## Density of states near the Fermi level and work function computed for a set of single layers

The values of density of states near the Fermi level and work function shown here for 13 single layers were obtained from calculations with PBE, run in CP2K. Structural relaxation was carried out in advance with PBE+D3(BJ), and the values were calculated for those structures.

| crystal | DOS within 0.2 eV of the Fermi level (states/eV per atom) | work function (eV) |
|---|---|---|
| IrTe2 | 0.9 | 4.745 |
| NbSe2 | 0.9 | 5.520 |
| AlPd4RuI2 | 0.8 | 4.609 |
| NbO2 | 0.7 | 7.462 |
| TaMoSe4 | 0.6 | 5.387 |
| TaWSe4 | 0.6 | 5.247 |
| TaVTe4 | 0.5 | 4.395 |
| ReMoSe4 | 0.4 | 4.278 |
| NbCrS4 | 0.4 | 5.998 |
| TaSnSe4 | 0.3 | 5.396 |
| HfSnSe4 | 0.2 | 5.954 |
| WMoTe4 | 0.2 | 4.319 |
| ZrHf2Te3Se3 | 0.2 | 4.916 |

In this table, work function and density of states near the Fermi level show no clear relation to each other. Among these crystals, NbO2 has the largest work function, 7.462 eV, and ReMoSe4 has the smallest, 4.278 eV.